# Overview of mean nearest-neighbour distance and density for crystals that contain tin

For 12 crystals that contain tin, the table lists mean nearest-neighbour distance and density. These are calculated values, obtained with MACE-MPA-0+D3(BJ) in MACE. I worked out the mean atomic mass from each formula, so it isn't a product of the calculations.

| crystal | structure | mean atomic mass (u) | mean nearest-neighbour distance (Å) | density (g/cm³) |
|---|---|---|---|---|
| SiSn3O8 | C2/m | 42.7 | 1.9068 | 6.4 |
| KLaZrSnO6 | I-4 | 48.4 | 2.1814 | 5.9 |
| KLaZrSnO6 | P-42_1m | 48.4 | 2.1795 | 5.9 |
| SnO2 | P6_3/mmc | 50.2 | 1.9366 | 2.8 |
| SnO2 | C2/c | 50.2 | 1.9953 | 5.5 |
| SrSnO3 | P4/mbm | 50.9 | 2.1720 | 6.3 |
| HfSn3O8 | Cm | 55.2 | 1.9964 | 6.4 |
| Y2SnPbO6 | R32 | 60.0 | 2.1161 | 6.5 |
| Sr3SnO | Pm-3m | 79.5 | 2.7607 | 5.0 |
| Sn3Se4S2 | P-3m1 | 81.8 | 2.6597 | 5.5 |
| ZrSnSe4 | P-3m1 | 87.6 | 2.7023 | 5.8 |
| Pd3Sn | Cu3Au type | 109.5 | 2.8309 | 11.3 |

The mean nearest-neighbour distance ranges from 1.9068 Å for SiSn3O8 up to 2.8309 Å for Pd3Sn. The table suggests that the mean nearest-neighbour distance tends to be larger in crystals whose mean atomic mass is higher, at least as a rule.

The trend breaks down for HfSn3O8 and KLaZrSnO6 (I-4). Although HfSn3O8 has the higher mean atomic mass of the two (55.2 u and 48.4 u), its mean nearest-neighbour distance is smaller than that of KLaZrSnO6 (I-4) (1.9964 Å and 2.1814 Å). The same happens with SnO2 (P6_3/mmc) and KLaZrSnO6 (P-42_1m). SnO2 (P6_3/mmc) has the higher mean atomic mass, at 50.2 u compared with 48.4 u, and yet its mean nearest-neighbour distance is smaller, at 1.9366 Å compared with 2.1795 Å for KLaZrSnO6 (P-42_1m).